## Volume per atom, bulk modulus and shear modulus for a set of crystals of space group Aem2

So far, 9 crystals of space group Aem2 have been calculated with SevenNet-l3i5 in SevenNet, and their volume per atom, bulk modulus and shear modulus are listed in the table. The column of mean atomic masses follows from each formula and needs no calculation.

| crystal | mean atomic mass (u) | volume per atom (Å³) | bulk modulus (GPa) | shear modulus (GPa) |
|---|---|---|---|---|
| CdGeAs2 | 83.7 | 26.52 | 48 | 16 |
| GaCuHg2S4 | 82.8 | 22.75 | 60 | 19 |
| ZnCu2GeTe4 | 96.9 | 28.25 | 45 | 15 |
| Cu2HgSnTe4 | 119.6 | 31.06 | 41 | 14 |
| TaNbW2Mo2 | 138.9 | 16.74 | 253 | 57 |
| BaTiSnPbO6 | 60.7 | 15.49 | 47 | 32 |
| La2TeSO2 | 78.2 | 21.98 | 69 | 28 |
| AlGaAg2Se4 | 78.5 | 25.90 | 48 | 14 |
| Mg6BiSbAs2 | 62.6 | 27.44 | 38 | 17 |

For volume per atom, the range runs from 15.49 Å³ for BaTiSnPbO6 up to 31.06 Å³ for Cu2HgSnTe4. As a rule, a larger volume per atom goes along with a lower shear modulus in this table. Against this trend, Mg6BiSbAs2 has a larger volume per atom than AlGaAg2Se4 (27.44 Å³ and 25.90 Å³), but its shear modulus of 17 GPa is higher than the 14 GPa of AlGaAg2Se4.